Calculated maximum atomic spin moment and formation energy for crystals of space group R-3

Below are 8 crystals of space group R-3. For each, the maximum atomic spin moment and formation energy were calculated with PBE+U, using VASP.

| crystal | max. spin moment of an atom (μB) | formation energy (eV/atom) |
|---|---|---|
| BaMn2Fe2O8 | 4.13 | −1.960 |
| Mn6MoO12 | 3.99 | −1.962 |
| Mn6CoHgO12 | 3.95 | −1.707 |
| CaMnB2O6 | 3.18 | −2.727 |
| BaV2As2O8 | 2.62 | −2.255 |
| CrTl2I6O18 | 2.23 | −1.000 |
| BaHf2Ni2O8 | 2.17 | −2.442 |
| V4Cu3AuO12 | 1.07 | −1.677 |

No clear connection between the formation energy and the maximum atomic spin moment can be seen here. The crystals Mn6CoHgO12 and V4Cu3AuO12 have almost equal formation energy (−1.707 eV/atom and −1.677 eV/atom). Yet their maximum atomic spin moment is clearly different (3.95 μB and 1.07 μB).

Among these crystals, the maximum atomic spin moment of BaMn2Fe2O8 is largest, namely 4.13 μB. That of V4Cu3AuO12 is smallest, namely 1.07 μB. Of the crystals listed, 4 contain manganese. Their mean maximum atomic spin moment is 3.81 μB. The mean for the remainder is 2.02 μB.